Volume per atom and density for a set of crystals of three elements

This table gathers calculated values of volume per atom and density for 9 crystals of three elements. The calculations used PBE and were run in VASP 6.6.1. Unlike the other columns, the mean atomic mass follows from the composition.

| crystal | structure | volume per atom (Å³) | density (g/cm³) | mean atomic mass (u) |
|---|---|---|---|---|
| In3Sb2As | I4mm | 33.5 | 5.481 | 110 |
| YGa3Te | P4mm | 25.0 | 5.664 | 85 |
| Cd2HgTe3 | I4/mmm | 28.9 | 7.752 | 135 |
| SrLiBr3 | Pm | 31.3 | 3.549 | 67 |
| HfSi3O8 | P3m1 | 20.0 | 2.698 | 33 |
| ZnNi2O5 | P3m1 | 11.7 | 4.662 | 33 |
| B2SbP3 | P-3m1 | 14.4 | 4.538 | 39 |
| KEuCu3 | cubic perovskite | 34.7 | 3.652 | 76 |
| WCl3F | Pm-3m | 20.2 | 5.071 | 62 |

The density ranges from 2.698 g/cm³ for HfSi3O8 to 7.752 g/cm³ for Cd2HgTe3. The density and the mean atomic mass broadly rise together: where the density is higher, the mean atomic mass is mostly higher. For ZnNi2O5 and SrLiBr3 the pattern is reversed: ZnNi2O5 leads in density (4.662 g/cm³ against 3.549 g/cm³), yet its mean atomic mass is lower (33 u against 67 u). Comparing SrLiBr3 and ZnNi2O5, the heavier atoms of SrLiBr3 are more than offset by the room they occupy: the volume per atom is 31.3 Å³ against 11.7 Å³. This is why SrLiBr3 is less dense.